**Table of band gaps for crystals that contain selenium**

The 7 crystals that contain selenium below are listed with their band gaps, computed by WC in ABINIT. The geometries were taken from a prior relaxation with PBE+D3(BJ). Mean atomic masses are derived from the formulas, not from the calculations.

```
crystal	structure	mean atomic mass (u)	band gap (eV)
PtSeS	P-6m2	102.04	0.00
WSeS	P-6m2	98.29	0.83
TaSeS	P-6m2	97.33	0.00
WMoSe2S2	P3m1	83.64	0.68
Mo2TeSeS2	P3m1	77.10	0.32
Nb2TeSeS2	P3m1	76.08	0.00
MoSeS	P-6m2	68.99	0.66
```

Averaged over the 3 crystals that contain molybdenum, the band gap is 0.55 eV. The average over the others is 0.21 eV. Within this set, the band gap gives no useful indication of the mean atomic mass.

Calculated with WC, a band gap is usually smaller than the measured one. Whether each of these crystals can actually be made is not determined by such calculations, and some are known only on paper.